**Minimum optical phonon frequency, longitudinal speed of sound and elastic constant C12 in a set of crystals that contain aluminium**

The following table gives calculated values for the minimum optical phonon frequency, longitudinal speed of sound and elastic constant C12 of 11 crystals that contain aluminium. All values come from PET-MAD-S 1.6 calculations performed in UPET.

| crystal | structure | min. optical phonon at Γ (cm⁻¹) | longitudinal speed of sound (km/s) | C12 (GPa) |
|---|---|---|---|---|
| Al4PN3 | P-43m | 269.32 | 10.102 | 126 |
| AlP | wurtzite | 113.33 | 7.908 | 54 |
| Al4AsP3 | P-4m2 | 100.82 | 7.111 | 27 |
| Al4AsP3 | P-43m | 125.76 | 7.086 | 56 |
| ScAlP2 | P3m1 | 75.52 | 6.318 | 52 |
| Y3AlP4 | Pm-3m | -157.11 | 6.095 | 25 |
| Al2CuIr | P4/mmm | 118.24 | 5.229 | 106 |
| Al2CuAg | P3m1 | 75.02 | 4.916 | 71 |
| Al2CuAu | P3m1 | 77.65 | 4.186 | 76 |
| Al3Ga4InSb8 | R3m | 22.09 | 4.059 | 31 |
| AlInBiP | R3m | 54.24 | 3.828 | 35 |

As a rule, those crystals whose elastic constant C12 is higher also have a minimum optical phonon frequency that is higher. An exception is Al2CuAg compared with Al4AsP3 (P-4m2). Its elastic constant C12 is higher: 71 GPa versus 27 GPa. Its minimum optical phonon frequency is lower: 75.02 cm⁻¹ versus 100.82 cm⁻¹. A further counterexample is provided by Al2CuAu and AlP. Although the elastic constant C12 of Al2CuAu is higher (76 GPa against 54 GPa), its minimum optical phonon frequency is lower, at 77.65 cm⁻¹ as opposed to 113.33 cm⁻¹ for AlP. By the usual convention, the table reports imaginary phonon frequencies as negative values, so any negative entry marks the structure as unstable in this form.